We calculated the density of states near the Fermi level, outward shift of the neighbours and maximum shift of a host atom of 7 zirconium vacancies with PBEsol, using the unnamed plane-wave code, and collected the results in the table.

| crystal | crystal structure | defect | DOS within 0.4 eV of the Fermi level (states/eV per atom) | mean outward shift of neighbours (Å) | max. shift of a host atom (Å) |
|---|---|---|---|---|---|
| ZrSi2 | Cmcm | Zr vacancy, cell of 53 atoms | 0.22 | -0.133 | 0.21 |
| Zr3HfN4 | C2/m | Zr vacancy (site 1 of 3), cell of 31 atoms | 0.25 | 0.080 | 0.11 |
| Zr5S8 | R-3m | Zr vacancy (site 2 of 3), cell of 25 atoms | 0.26 | 0.000 | 0.07 |
| Zr4CN3 | C2/m | Zr vacancy (next to 2 C and 4 N), cell of 31 atoms | 0.27 | 0.091 | 0.13 |
| Zr3NbC2N2 | R-3m | Zr vacancy (next to 3 C and 3 N), cell of 31 atoms | 0.27 | 0.074 | 0.13 |
| Zr5Sn2C3 | R-3m | Zr vacancy (site 2 of 3), cell of 29 atoms | 0.33 | 0.135 | 0.14 |
| Zr3C2 | R-3c | Zr vacancy, cell of 29 atoms | 0.61 | 0.156 | 0.21 |

Among these crystals, the Zr vacancy in ZrSi2 has the lowest density of states near the Fermi level (0.22 states/eV per atom) and the Zr vacancy in Zr3C2 the highest (0.61 states/eV per atom). As a rule, the larger the outward shift of the neighbours, the higher the density of states near the Fermi level, though not without exceptions.

The Zr vacancy in Zr5S8 and the Zr vacancy in Zr3HfN4 break the rule: the Zr vacancy in Zr3HfN4 has a larger outward shift of the neighbours (0.080 Å against 0.000 Å) and still a lower density of states near the Fermi level (0.25 states/eV per atom against 0.26 states/eV per atom). The 4 crystals that contain carbon have a mean density of states near the Fermi level of 0.37 states/eV per atom, the others one of 0.24 states/eV per atom.